### Computed minimum direct gap, surface energy, mean nearest-neighbour distance and ionisation energy for films with (11-20) faces

Here are 13 films with (11-20) faces, each with its minimum direct gap, surface energy, mean nearest-neighbour distance and ionisation energy. The numbers come from calculations with PBEsol, run in Quantum ESPRESSO.

```json
[
  {"crystal": "Ba2CaF6(11-20)", "crystal structure": "P-3m1", "film": "4.2 Å", "minimum direct gap (eV)": 5.9, "surface energy (J/m²)": 0.363, "mean nearest-neighbour distance (Å)": 2.36, "ionisation energy (eV)": 6.86},
  {"crystal": "Na5BrCl4(11-20)", "crystal structure": "R-3m", "film": "4.0 Å", "minimum direct gap (eV)": 4.3, "surface energy (J/m²)": 0.290, "mean nearest-neighbour distance (Å)": 2.65, "ionisation energy (eV)": 6.31},
  {"crystal": "YAlO3(11-20)", "crystal structure": "P3m1", "film": "6.6 Å", "minimum direct gap (eV)": 3.6, "surface energy (J/m²)": 0.344, "mean nearest-neighbour distance (Å)": 1.87, "ionisation energy (eV)": 5.20},
  {"crystal": "KSbO3(11-20)", "crystal structure": "R-3", "film": "5.4 Å", "minimum direct gap (eV)": 2.5, "surface energy (J/m²)": 0.659, "mean nearest-neighbour distance (Å)": 2.06, "ionisation energy (eV)": 6.20},
  {"crystal": "Al2CO(11-20)", "crystal structure": "P-6m2", "film": "5.2 Å", "minimum direct gap (eV)": 2.5, "surface energy (J/m²)": 1.416, "mean nearest-neighbour distance (Å)": 1.93, "ionisation energy (eV)": 4.90},
  {"crystal": "BeCdSeS(11-20)", "crystal structure": "R3m", "film": "5.8 Å", "minimum direct gap (eV)": 2.2, "surface energy (J/m²)": 0.427, "mean nearest-neighbour distance (Å)": 2.18, "ionisation energy (eV)": 6.03},
  {"crystal": "Zn2TeSe(11-20)", "crystal structure": "P3m1", "film": "6.2 Å", "minimum direct gap (eV)": 2.1, "surface energy (J/m²)": 0.308, "mean nearest-neighbour distance (Å)": 2.44, "ionisation energy (eV)": 5.65},
  {"crystal": "Pb2SeS(11-20)", "crystal structure": "R-3m", "film": "4.2 Å", "minimum direct gap (eV)": 1.8, "surface energy (J/m²)": 0.269, "mean nearest-neighbour distance (Å)": 2.72, "ionisation energy (eV)": 4.82},
  {"crystal": "GaBP2(11-20)", "crystal structure": "P3m1", "film": "3.5 Å", "minimum direct gap (eV)": 1.3, "surface energy (J/m²)": 0.555, "mean nearest-neighbour distance (Å)": 1.97, "ionisation energy (eV)": 5.60},
  {"crystal": "CdHgS2(11-20)", "crystal structure": "R3m", "film": "8.3 Å", "minimum direct gap (eV)": 1.1, "surface energy (J/m²)": 0.317, "mean nearest-neighbour distance (Å)": 2.47, "ionisation energy (eV)": 5.76},
  {"crystal": "Cd3HgTe3Se(11-20)", "crystal structure": "R3m", "film": "11.3 Å", "minimum direct gap (eV)": 1.0, "surface energy (J/m²)": 0.235, "mean nearest-neighbour distance (Å)": 2.72, "ionisation energy (eV)": 5.21},
  {"crystal": "MgTiIn2N4(11-20)", "crystal structure": "P-6m2", "film": "8.8 Å", "minimum direct gap (eV)": 0.4, "surface energy (J/m²)": 1.352, "mean nearest-neighbour distance (Å)": 2.01, "ionisation energy (eV)": 4.45},
  {"crystal": "InCuO2(11-20)", "crystal structure": "P6_3/mmc", "film": "5.0 Å", "minimum direct gap (eV)": 0.4, "surface energy (J/m²)": 0.978, "mean nearest-neighbour distance (Å)": 1.88, "ionisation energy (eV)": 4.62}
]
```

The surface energy is highest for Al2CO(11-20) (1.416 J/m²) and lowest for Cd3HgTe3Se(11-20) (0.235 J/m²). Crystals with a higher surface energy tend to have a smaller mean nearest-neighbour distance. KSbO3(11-20) and YAlO3(11-20) go against this tendency. KSbO3(11-20) has the higher surface energy, 0.659 J/m² against 0.344 J/m². Yet its mean nearest-neighbour distance is larger, 2.06 Å against 1.87 Å. On average, the surface energy is 0.849 J/m² for the 4 crystals that contain oxygen. For the rest, it is 0.457 J/m².